**Computed volume per atom and density across crystals of space group Cmc2_1**

For this table we calculated the volume per atom and density of 14 crystals of space group Cmc2_1, using PET-OMat-S as implemented in UPET. The mean atomic mass is not a calculated result. It follows directly from the formula.

| crystal | volume per atom (Å³) | mean atomic mass (u) | density (g/cm³) |
|---|---|---|---|
| Ca3Mn2O7 | 11.61 | 28.51 | 4.078 |
| NaGe2N3 | 12.58 | 35.05 | 4.624 |
| NbVN2 | 9.94 | 42.97 | 7.180 |
| Si2As2O | 20.90 | 44.40 | 3.528 |
| BaNiF4 | 15.33 | 45.34 | 4.911 |
| MoAsP | 15.89 | 67.28 | 7.029 |
| PdAs | 17.72 | 90.67 | 8.495 |
| NiPt3Si4 | 14.56 | 94.53 | 10.781 |
| Ta2CN | 11.23 | 96.98 | 14.340 |
| Ag2SiTe3 | 31.29 | 104.44 | 5.542 |
| Ag2GeTe3 | 32.29 | 111.86 | 5.752 |
| ZrGeTe4 | 31.47 | 112.38 | 5.929 |
| Ag2SnTe3 | 34.52 | 119.54 | 5.750 |
| Ba2PbAs2 | 35.21 | 126.34 | 5.958 |

As a rule of thumb for this set, the larger the volume per atom, the higher the mean atomic mass, with some exceptions. One exception is Si2As2O. Its volume per atom is larger than that of Ta2CN (20.90 Å³ against 11.23 Å³), yet its mean atomic mass is lower (44.40 u against 96.98 u). If you sort by volume per atom, Ba2PbAs2 comes out on top with 35.21 Å³, while NbVN2 sits at the bottom with 9.94 Å³.